# Values of band gaps in crystals of space group Pm

The table lists the band gaps of 13 crystals of space group Pm, calculated with PBE in GPAW. The crystal structures were relaxed beforehand with rev-vdW-DF2. The mean atomic mass is not a calculated result but follows directly from the chemical formula.

```
crystal       band gap (eV)  mean atomic mass (u)
Ge2Sn2Se3S              0.6                 81.46
GeSnTeSe                0.3                 99.48
Ge8TeSe4S3              0.7                 70.04
WSiSb2O8                2.0                 48.62
WMo3Te5S3               0.7                100.49
WSiAs2O8                2.1                 40.81
ZrWMo2Te6Se2            0.0                115.88
WSiBi2O8                1.6                 63.16
WSiP2O8                 1.0                 33.49
Sn8Te2Se3S3             0.3                 96.12
SnPb3TeSe3              0.0                138.10
TaMoO4                  0.0                 56.82
Ge8TeSe5S2              0.7                 72.98
```

Along the series WSiP2O8 1.0 eV, WSiAs2O8 2.1 eV, WSiSb2O8 2.0 eV, WSiBi2O8 1.6 eV, in which a single element descends one group, the band gap changes direction along the way. Where the band gap is larger, the mean atomic mass is usually lower. WMo3Te5S3 has a larger band gap than TaMoO4 (0.7 eV against 0.0 eV), yet its mean atomic mass is higher, at 100.49 u against 56.82 u.